Below are the electron affinity, ionisation energy and band gap of 6 films that contain zinc. Each value was computed with PBEsol+U in VASP. Structural relaxation preceded the calculations and was done with PBEsol.

\begin{tabular}{lrrrrr}
\hline
crystal & crystal structure & film & electron affinity (eV) & ionisation energy (eV) & band gap (eV) \\
\hline
Zn3TeS2(10-10) & – & 10 Å, Te at the surface & 3.46 & 4.5 & 1.0 \\
MgZnO2(11-20) & R-3m & 9.0 Å & 3.62 & 5.0 & 1.4 \\
ZnCdSnO4(010) & – & 10 Å, Zn at the surface & 5.68 & 6.8 & 1.1 \\
ZnS(10-10) & – & 10 Å, S at the surface & 3.58 & 6.3 & 2.7 \\
Zn3SeS2(100) & Imm2 & 9.6 Å & 3.63 & 6.2 & 2.5 \\
Zn2TeSe(11-20) & P3m1 & 8.3 Å & 3.54 & 5.7 & 2.1 \\
\hline
\end{tabular}

There is a general tendency for the electron affinity to be larger where the ionisation energy is higher. Compare ZnS(10-10) (ionisation energy 6.3 eV, electron affinity 3.58 eV) with MgZnO2(11-20) (ionisation energy 5.0 eV, electron affinity 3.62 eV). The ionisation energy is higher for ZnS(10-10), but the electron affinity is smaller, contrary to the tendency. The ionisation energy is highest for ZnCdSnO4(010) (6.8 eV) and lowest for Zn3TeS2(10-10) (4.5 eV).